With PBEsol in the unnamed plane-wave code, the Drude plasma energy, c-axis product of resistivity and mean free path and phonon-limited resistivity at 300 K were calculated for 8 crystals that contain rhodium. The results are listed in the table.

```
crystal,Drude plasma energy (eV),c-axis product of resistivity and mean free path (×10⁻¹⁶ Ω m²),resistivity from phonons at 300 K (μΩ cm)
PtRh (P4/mmm),9.2,3.11,6.12
AgRh (P3m1),5.5,13.72,12.80
BaRh2As2 (I4/mmm),4.1,14.49,35.06
AgRh2Ru (P3m1),5.8,9.96,19.35
AlCuRh2 (P4/mmm),4.8,7.10,14.53
PtRh3 (P-6m2),7.4,3.70,12.06
CaRh2P2 (I4/mmm),3.0,12.66,54.54
NbCo2Rh (P4/mmm),4.8,8.68,10.77
```

In most cases, a higher Drude plasma energy goes with a lower phonon-limited resistivity at 300 K. Exceptions may occur. One exception is AgRh2Ru compared with NbCo2Rh: AgRh2Ru has the higher Drude plasma energy of the two (5.8 eV against 4.8 eV), yet its phonon-limited resistivity at 300 K is higher (19.35 μΩ cm against 10.77 μΩ cm).